### Calculated effective electron mass and minimum direct gap for crystals that contain hafnium

The effective electron mass and minimum direct gap shown for these 9 crystals that contain hafnium come from LAK calculations run in VASP 6.6.1. Before these calculations, the structures had been relaxed with PBE. The column of mean atomic mass is taken from the formula of each crystal.

| crystal | structure | electron mass (mₑ) | minimum direct gap (eV) | mean atomic mass (u) |
|---|---|---|---|---|
| HfSnPb2O6 | P4/mmm | 0.31 | 3.2 | 80.8 |
| Ba2Hf2H3N3 | P-4m2 | 0.42 | 2.4 | 67.7 |
| HfSi2SnO8 | I-4m2 | 0.44 | 3.6 | 40.1 |
| LiHf2AlO6 | Pmm2 | 0.50 | 3.3 | 48.7 |
| HfWO5 | I4mm | 0.51 | 2.1 | 63.2 |
| Sr3Hf2O7 | I4/mmm | 0.54 | 4.7 | 61.0 |
| NaLaHf2O6 | Amm2 | 0.98 | 4.8 | 61.5 |
| ZrHfGe2O8 | I-4 | 1.03 | 4.9 | 45.2 |
| Zr3Hf2O10 | R-3m | 1.08 | 4.3 | 52.7 |

In most cases, a crystal with a larger minimum direct gap also has a larger effective electron mass. Compared with HfWO5, HfSnPb2O6 has the larger minimum direct gap (3.2 eV against 2.1 eV) and still the smaller effective electron mass (0.31 mₑ against 0.51 mₑ). At 4.9 eV, the minimum direct gap of ZrHfGe2O8 is the largest in the table. That of HfWO5, at 2.1 eV, is the smallest.